### Volume per atom, band gap on the k-point mesh and net spin moment per atom of crystals of space group R3m

I calculated the volume per atom, band gap on the k-point mesh and net spin moment per atom of 11 crystals of space group R3m with PBE+U, using VASP 6.6.1, and the table lists the results. Gaps under 0.1 eV are given as zero. I did not calculate the mean atomic mass: it follows from the formula alone.

| crystal | mean atomic mass (u) | volume per atom (Å³) | gap on the k-point mesh (eV) | net moment per atom (μB) |
|---|---|---|---|---|
| Ca3GdAl8 | 41.11 | 21.2 | 0.00 | 0.000 |
| Li2Cr3OsO8 | 34.86 | 10.9 | 1.06 | 0.000 |
| V6CdPb2O18 | 41.50 | 12.7 | 1.91 | 0.000 |
| CsBa2Co2F9 | 49.74 | 15.8 | 3.51 | 0.000 |
| V3Zn2CrO8 | 33.11 | 11.1 | 1.91 | 0.000 |
| Al3Fe2AgO8 | 30.61 | 10.6 | 0.44 | 0.000 |
| AlFe2O4 | 28.95 | 10.5 | 0.20 | 0.071 |
| Co3Ni2AgO8 | 37.86 | 10.3 | 0.18 | 0.143 |
| Ca4V3MnO13 | 27.43 | 12.1 | 0.00 | 0.190 |
| GdMg3Ni8 | 58.31 | 13.8 | 0.00 | 0.521 |
| Mg2Mn9GaO16 | 31.03 | 11.4 | 0.00 | 1.357 |

A larger net spin moment per atom mostly goes with a smaller band gap on the k-point mesh in this table. AlFe2O4 has a larger net spin moment per atom than Ca3GdAl8 (0.071 μB against 0.000 μB), yet its band gap on the k-point mesh is larger: 0.20 eV against 0.00 eV.